Crystals that contain nickel: net spin moments per atom

The table below gives the net spin moments per atom of 16 crystals that contain nickel, as calculated with LDA in Quantum ESPRESSO 7.5. Structural relaxation preceded these calculations and was carried out with PBE. It should be understood that the mean atomic mass follows from the formula and is not a calculated result.

<table>
<tr><th>crystal</th><th>net moment per atom (μB)</th><th>mean atomic mass (u)</th></tr>
<tr><td>FeNiC2O6 (R-3)</td><td>0.60</td><td>23.46</td></tr>
<tr><td>NaLiNi4O6 (P-3m1)</td><td>0.24</td><td>30.06</td></tr>
<tr><td>Ni3O2F4 (Pmn2_1)</td><td>0.43</td><td>31.56</td></tr>
<tr><td>ZnNi2O4 (spinel)</td><td>0.27</td><td>35.25</td></tr>
<tr><td>MnNiP (Pnma)</td><td>0.71</td><td>48.20</td></tr>
<tr><td>Ba2NiMoO6 (Fm-3m)</td><td>0.20</td><td>52.53</td></tr>
<tr><td>Fe2Ni (cubic Laves)</td><td>1.61</td><td>56.79</td></tr>
<tr><td>MnNi (CsCl type)</td><td>0.00</td><td>56.82</td></tr>
<tr><td>MnFe2CoNi8 (Pmm2)</td><td>1.29</td><td>57.93</td></tr>
<tr><td>FeNi3 (Cu3Au type)</td><td>1.19</td><td>57.98</td></tr>
<tr><td>GaNi3 (Cu3Au type)</td><td>0.17</td><td>61.45</td></tr>
<tr><td>Fe2Ni8PdPt (P2/m)</td><td>0.95</td><td>73.56</td></tr>
<tr><td>Nb2Ni3Ag (R-3m)</td><td>0.00</td><td>78.29</td></tr>
<tr><td>NiPt2RuSi4 (Pm)</td><td>0.00</td><td>82.78</td></tr>
<tr><td>Ni2Ir (I4/mcm)</td><td>0.28</td><td>103.20</td></tr>
<tr><td>NiPt3 (Cu3Au type)</td><td>0.25</td><td>160.98</td></tr>
</table>

Of the crystals listed, 5 contain iron. Their mean net spin moment per atom is 1.13 μB, compared with 0.23 μB for the others. Within this set of crystals, the mean atomic mass shows no evident dependence on the net spin moment per atom.